## Effective electron mass and band gap of crystals of space group R3m

For 7 crystals of space group R3m I calculated effective electron mass and band gap with AM05. The runs were done in SIESTA, and the results are in the table. Structures were not relaxed at this level but taken from a PBEsol relaxation. The average atomic mass column is taken from the chemical formula, not computed.

\begin{tabular}{lrrr}
\hline
crystal & electron mass (mₑ) & band gap (eV) & mean atomic mass (u) \\
\hline
AlGa6As4P3 & 0.18 & 1.05 & 59.9 \\
VAlC2 & 0.68 & 0.83 & 25.5 \\
VInC2 & 0.72 & 0.62 & 47.4 \\
Zn5Te2Se2S & 0.11 & 0.62 & 77.2 \\
VGaC2 & 0.56 & 0.53 & 36.2 \\
VTlC2 & 0.21 & 0.32 & 69.8 \\
Al2GaIn2As5 & 0.04 & 0.31 & 72.8 \\
\hline
\end{tabular}

Of all entries, VInC2 has the largest effective electron mass, at 0.72 mₑ. Al2GaIn2As5 has the smallest, at 0.04 mₑ. Mean atomic mass and effective electron mass run against each other here: a higher mean atomic mass mostly comes with a smaller effective electron mass. The tendency breaks for VInC2 and VAlC2. Although the mean atomic mass of VInC2 (47.4 u) is higher than that of VAlC2 (25.5 u), the effective electron mass of VInC2 (0.72 mₑ) is larger than that of VAlC2 (0.68 mₑ). 4 of the crystals contain vanadium. Their mean effective electron mass is 0.54 mₑ, compared with 0.11 mₑ for the rest.